The following table contains calculated mean nearest-neighbour distance and density of states near the Fermi level for 14 crystals of space group I4/mmm that contain sulfur. All calculations used PBEsol and were run in VASP.

| crystal | mean nearest-neighbour distance (Å) | DOS within 0.2 eV of the Fermi level (states/eV per atom) |
|---|---|---|
| In2TeS2 | 2.8040 | 0.8 |
| Cd3Te2S | 2.7784 | 0.2 |
| Ga2TeS2 | 2.6502 | 0.6 |
| La2CuS4 | 2.5288 | 0.2 |
| Mg4CuS5 | 2.5041 | 0.3 |
| CdCu2S2 | 2.4849 | 0.4 |
| Sr2MnS4 | 2.4840 | 0.4 |
| MgCu2S2 | 2.4825 | 0.0 |
| Sm2CuS4 | 2.4593 | 2.5 |
| Cu2BiPS2 | 2.4411 | 0.8 |
| Ti4CdP4S | 2.4040 | 0.8 |
| Ba2Co2S2OF2 | 2.3830 | 0.5 |
| Sr2PtS2O2 | 2.3424 | 0.6 |
| Nb2S5 | 2.3134 | 0.4 |

The data do not reveal any clear connection between the density of states near the Fermi level and the mean nearest-neighbour distance. The mean nearest-neighbour distance ranges from 2.3134 Å for Nb2S5 to 2.8040 Å for In2TeS2.